**Overview of gap between filled and empty levels, outward shift of the neighbours, defect formation energy and maximum shift of a host atom for point defects in crystals that contain oxygen**

The table below lists the gap between filled and empty levels, outward shift of the neighbours, defect formation energy and maximum shift of a host atom of 17 point defects in crystals that contain oxygen, all calculated with PBEsol in VASP 6.6.1.

| crystal | crystal structure | defect | gap between filled and empty levels (eV) | mean outward shift of neighbours (Å) | defect formation energy (eV) | max. shift of a host atom (Å) |
|---|---|---|---|---|---|---|
| Si2GeO6 | C2 | Si-on-Ge antisite, cell of 36 atoms | 4.830 | -0.115 | -3.580 | 0.140 |
| Mg3ZnO4 | R-3m | Mg-on-Zn antisite, cell of 32 atoms | 3.476 | -0.023 | -2.919 | 0.023 |
| CaMgO4 | P2_1/c | Ca-on-Mg antisite, cell of 24 atoms | 3.267 | 0.158 | -0.336 | 0.173 |
| Ba2SrP2O8 | R-3m | Sr-on-Ba antisite, cell of 26 atoms | 5.432 | -0.029 | 0.098 | 0.076 |
| GeSnO4 | Pnc2 | Sn-on-Ge antisite, cell of 24 atoms | 1.570 | 0.115 | 0.121 | 0.142 |
| Ti2SnPb3O9 | P4mm | Sn-on-Pb antisite (8-fold site), cell of 30 atoms | 0.960 | -0.020 | 0.151 | 0.037 |
| ZrHfO4 | P2_1/m | Zr-on-Hf antisite, cell of 24 atoms | 4.160 | 0.015 | 0.300 | 0.016 |
| LiNbO3 | R3c | Nb-on-Li antisite, cell of 40 atoms | 0.000 | -0.021 | 2.271 | 0.143 |
| Zr3TiO8 | I-42m | Ti-on-Zr antisite (8-fold site), cell of 24 atoms | 2.386 | -0.065 | 2.301 | 0.089 |
| ScTaO4 | Pc | Ta-on-Sc antisite, cell of 24 atoms | 0.000 | -0.063 | 3.746 | 0.138 |
| ZrTiPb2O6 | Pmm2 | Pb vacancy, cell of 29 atoms | 1.107 | 0.209 | 3.830 | 0.784 |
| BaSnO3 | P4/mmm | O vacancy (site 2 of 2), −3% biaxial strain in the (001) plane, cell of 29 atoms | 1.547 | -0.303 | 4.336 | 0.632 |
| CaCO3 | R-3c | O vacancy, cell of 39 atoms | 3.216 | -0.289 | 4.972 | 0.289 |
| MgSiO3 | Pnma | Si-on-Mg antisite, cell of 40 atoms | 2.783 | 0.079 | 5.728 | 0.171 |
| ScAl3O6 | R3 | Al vacancy (site 3 of 3), cell of 39 atoms | 0.000 | 0.187 | 11.938 | 0.399 |
| TiO2 | I4_1/amd | Ti vacancy, +2.4% biaxial strain in the (001) plane, cell of 23 atoms | 0.047 | -0.036 | 14.820 | 1.408 |
| Y2TaNbO8 | C2 | Y vacancy (site 1 of 2), cell of 23 atoms | 0.000 | 0.146 | 14.984 | 0.206 |

Of all crystals in the table, the Ti vacancy in TiO2 has the largest maximum shift of a host atom (1.408 Å) and the Zr-on-Hf antisite in ZrHfO4 the smallest maximum shift of a host atom (0.016 Å). On the whole, the defect formation energy and the maximum shift of a host atom go up together: a higher defect formation energy tends to come with a larger maximum shift of a host atom. The Zr-on-Hf antisite in ZrHfO4 and the Si-on-Ge antisite in Si2GeO6 go the other way. Although the defect formation energy of the Zr-on-Hf antisite in ZrHfO4 (0.300 eV) is higher than that of the Si-on-Ge antisite in Si2GeO6 (-3.580 eV), the maximum shift of a host atom of the Zr-on-Hf antisite in ZrHfO4 (0.016 Å) is smaller than that of the Si-on-Ge antisite in Si2GeO6 (0.140 Å). Likewise, the Ti-on-Zr antisite in Zr3TiO8 has the higher defect formation energy when set against the Ca-on-Mg antisite in CaMgO4 (2.301 eV and -0.336 eV), yet its maximum shift of a host atom is smaller, with 0.089 Å for the Ti-on-Zr antisite in Zr3TiO8 and 0.173 Å for the Ca-on-Mg antisite in CaMgO4. The 4 crystals that contain titanium have a mean maximum shift of a host atom of 0.580 Å, the others one of 0.196 Å.

Defects are treated as neutral throughout, and their energies are for atoms exchanged with the pure elements.